## Table of maximum shift of a host atom and maximum gap near the Fermi level for strontium vacancies

The table below lists the maximum shift of a host atom and maximum gap near the Fermi level of 7 strontium vacancies, calculated with PBEsol in the unnamed plane-wave code.

\begin{tabular}{lrrrr}
\hline
crystal & crystal structure & defect & max. shift of a host atom (Å) & max. gap near the Fermi level (eV) \\
\hline
SrHfO3 & Pnma & Sr vacancy, cell of 39 atoms & 0.348 & 4.13 \\
Sr4SnO6 & R-3c & Sr vacancy (6-fold site), cell of 43 atoms & 0.178 & 3.08 \\
SrCaTi2O6 & I-42m & Sr vacancy, cell of 39 atoms & 0.110 & 2.23 \\
BaSrTi2O6 & R3m & Sr vacancy, cell of 39 atoms & 0.105 & 2.17 \\
SrTiO3 & Amm2 & Sr vacancy, cell of 39 atoms & 0.121 & 1.97 \\
Sr2MgB2S6 & C2/m & Sr vacancy, cell of 32 atoms & 1.057 & 1.80 \\
SrAu2O4 & I4\_1/a & Sr vacancy, cell of 27 atoms & 0.115 & 1.43 \\
\hline
\end{tabular}

- The largest maximum shift of a host atom in the table is found for the Sr vacancy in Sr2MgB2S6 (1.057 Å), and the smallest maximum shift of a host atom for the Sr vacancy in BaSrTi2O6 (0.105 Å).
- Within this table, maximum gap near the Fermi level cannot be predicted from maximum shift of a host atom in any evident way.
- When only the 3 crystals that contain titanium are considered, the mean maximum shift of a host atom is 0.112 Å. The rest average 0.424 Å.